## Table of maximum gap near the Fermi level and maximum shift of a host atom for point defects in crystals that contain chlorine

Here is what I got for 8 point defects in crystals that contain chlorine. The table lists their maximum gap near the Fermi level and maximum shift of a host atom, all calculated with rVV10 in the unnamed plane-wave code.

| crystal | crystal structure | defect | max. gap near the Fermi level (eV) | max. shift of a host atom (Å) |
|---|---|---|---|---|
| CrCl3 | R-3 | Cr vacancy, cell of 31 atoms | 1.266 | 0.18 |
| MoCl3 | C2/m | Mo vacancy, cell of 31 atoms | 0.319 | 0.22 |
| CoCl2 | C2/m | Cl vacancy, cell of 35 atoms | 0.364 | 0.26 |
| MgCl2 | CdI2 type | Cl interstitial, +1% biaxial strain in the (0001) plane, cell of 73 atoms | 4.246 | 0.32 |
| Ag2ReCl6 | R-3 | Ag vacancy, cell of 35 atoms | 0.542 | 0.38 |
| ZrI2Cl2 | P2/c | I vacancy, cell of 29 atoms | 1.124 | 0.68 |
| PaCl5 | C2/c | Cl vacancy (site 1 of 3), cell of 35 atoms | 2.246 | 0.83 |
| BiCl | C2/m | Bi vacancy (3-fold site), cell of 23 atoms | 0.340 | 1.53 |

The Cl interstitial in MgCl2 has the largest maximum gap near the Fermi level in the table at 4.246 eV, and the Mo vacancy in MoCl3 has the smallest maximum gap near the Fermi level at 0.319 eV. I can't see any clear relation between the maximum shift of a host atom and the maximum gap near the Fermi level in this table.